For 13 crystals of four elements we ran PET-OMAD-S calculations in UPET. The table shows the resulting transverse speed of sound, Poisson's ratio and bulk modulus.

| crystal | structure | transverse speed of sound (km/s) | Poisson's ratio | bulk modulus (GPa) |
|---|---|---|---|---|
| Li2TaNbSe6 | R-3 | 2.4 | 0.20 | 46.29 |
| LuBi2IO4 | P4/mmm | 2.1 | 0.23 | 63.26 |
| ZrHfTiN3 | P-3m1 | 3.9 | 0.26 | 248.72 |
| Ti2Ta4WC7 | Cm | 3.6 | 0.26 | 289.02 |
| Ge6Sn2TeSe7 | Pm | 2.0 | 0.26 | 42.42 |
| AlGa2In3P6 | C222 | 2.8 | 0.29 | 71.58 |
| AlIn2SbAs2 | Cm | 2.2 | 0.29 | 52.69 |
| BaSrMo2O8 | I-4 | 2.4 | 0.31 | 63.86 |
| HfTiSi4N8 | Pm | 4.0 | 0.31 | 170.23 |
| Ta2NbMoC2 | P3m1 | 2.8 | 0.32 | 231.72 |
| Y2AlGa3N6 | Cm | 3.3 | 0.33 | 151.58 |
| TiPtSiGe | P2_1 | 2.3 | 0.36 | 145.36 |
| CuAg3Au2Sn6 | R-3 | 1.5 | 0.37 | 73.83 |

- On the whole, a higher bulk modulus goes with a higher transverse speed of sound in this table. Expect some exceptions.
- Compare CuAg3Au2Sn6 with Li2TaNbSe6: CuAg3Au2Sn6 has a higher bulk modulus (73.83 GPa versus 46.29 GPa), and still its transverse speed of sound of 1.5 km/s is lower than the 2.4 km/s of Li2TaNbSe6.
- Averaged over the 4 crystals that contain titanium, the bulk modulus is 213.33 GPa, compared with 88.58 GPa for the rest.
- The bulk modulus ranges from 42.42 GPa for Ge6Sn2TeSe7 up to 289.02 GPa for Ti2Ta4WC7.

Whether all of these crystals can be made is not something these calculations answer. Some of them exist only on paper so far.